This table collects calculated values of Fermi velocity and density of states near the Fermi level for 12 crystals of three elements. The calculations used PBEsol as implemented in Elk. Before these calculations, the structures were relaxed with PBE. No calculation enters the mean atomic mass. It is derived from the formula of each crystal.

```
crystal                mean Fermi velocity (×10⁵ m/s)  mean atomic mass (u)  DOS within 0.2 eV of the Fermi level (states/eV per atom)
ZrTiN2 (P-6m2)                                   4.14                    42                                                        0.3
VNiSi (half-Heusler)                             1.33                    46                                                        1.4
TiRuSi2 (P4/mmm)                                 4.43                    51                                                        0.6
NbNiSi (half-Heusler)                            3.06                    60                                                        1.0
ZrRuSi2 (P4/mmm)                                 4.94                    62                                                        0.5
TaAl2Ni (I-4m2)                                  3.21                    73                                                        0.8
ZrWN2 (R-3m)                                     6.09                    76                                                        0.5
TiAgRu2 (Heusler)                                3.11                    89                                                        1.0
InAuP2 (P-4m2)                                   6.14                    93                                                        0.2
TaWC2 (P4/mmm)                                   8.42                    97                                                        0.4
MnPtSb (half-Heusler)                            6.92                   124                                                        0.3
LuAlAu (half-Heusler)                            2.50                   133                                                        1.2
```

The Fermi velocity ranges from 1.33 ×10⁵ m/s for VNiSi to 8.42 ×10⁵ m/s for TaWC2. The density of states near the Fermi level and the Fermi velocity broadly run in opposite directions. Compare ZrWN2 with ZrTiN2. The density of states near the Fermi level is 0.5 states/eV per atom for ZrWN2 and 0.3 states/eV per atom for ZrTiN2. The Fermi velocity, however, is 6.09 ×10⁵ m/s for ZrWN2 and 4.14 ×10⁵ m/s for ZrTiN2, so it is higher for ZrWN2. The tendency also fails for TaWC2 and InAuP2. The density of states near the Fermi level is higher for TaWC2 (0.4 states/eV per atom) than for InAuP2 (0.2 states/eV per atom). The Fermi velocity, by contrast, is higher for TaWC2 (8.42 ×10⁵ m/s) than for InAuP2 (6.14 ×10⁵ m/s). Averaged over the 3 crystals that contain nickel, the Fermi velocity is 2.53 ×10⁵ m/s. For the remaining crystals the mean is 5.19 ×10⁵ m/s.